The calculations covered 10 point defects in crystals that contain nitrogen. They were done in Quantum ESPRESSO with PBEsol. The table records the change in volume per atom, distance to the site's neighbours and density of states near the Fermi level for each.

<table>
<tr><th>crystal</th><th>crystal structure</th><th>defect</th><th>change in volume (%)</th><th>mean distance to neighbours (Å)</th><th>DOS within 0.4 eV of the Fermi level (states/eV per atom)</th></tr>
<tr><td>B7PN6</td><td>I-4m2</td><td>7.14% Ge</td><td>5.9</td><td>1.8075</td><td>0.06</td></tr>
<tr><td>YSc7N8</td><td>C2/m</td><td>12.5% O</td><td>−0.5</td><td>2.3095</td><td>0.11</td></tr>
<tr><td>AlGaPN</td><td>Pmm2</td><td>25% O</td><td>−4.6</td><td>2.2157</td><td>0.12</td></tr>
<tr><td>Hf2CN</td><td>R-3m</td><td>25% P</td><td>5.3</td><td>2.4227</td><td>0.25</td></tr>
<tr><td>NbN</td><td>WC type</td><td>25% Sn, +0.75% biaxial strain in the (0001) plane</td><td>3.7</td><td>2.3287</td><td>0.28</td></tr>
<tr><td>Ti3CN2</td><td>P2_1/m</td><td>25% B</td><td>2.9</td><td>2.1662</td><td>0.30</td></tr>
<tr><td>Ti2CN</td><td>Pmmm</td><td>4.17% Zr</td><td>1.2</td><td>2.1787</td><td>0.31</td></tr>
<tr><td>Ti7CN6</td><td>R-3m</td><td>5.56% O</td><td>0.3</td><td>2.2058</td><td>0.38</td></tr>
<tr><td>TiN</td><td>I4/mmm</td><td>O-doped, −1% biaxial strain in the (001) plane, cell of 32 atoms</td><td>0.3</td><td>2.1842</td><td>0.38</td></tr>
<tr><td>ZrTiN2</td><td>P4/mmm</td><td>25% O</td><td>0.3</td><td>2.2231</td><td>0.50</td></tr>
</table>

Knowing the change in volume per atom did not help to predict the density of states near the Fermi level here. The two were not clearly related. The density of states near the Fermi level was highest for ZrTiN2 with 25% O (0.50 states/eV per atom) and lowest for B7PN6 with 7.14% Ge (0.06 states/eV per atom). The 5 crystals that contain titanium had a mean density of states near the Fermi level of 0.37 states/eV per atom. The others averaged 0.16 states/eV per atom.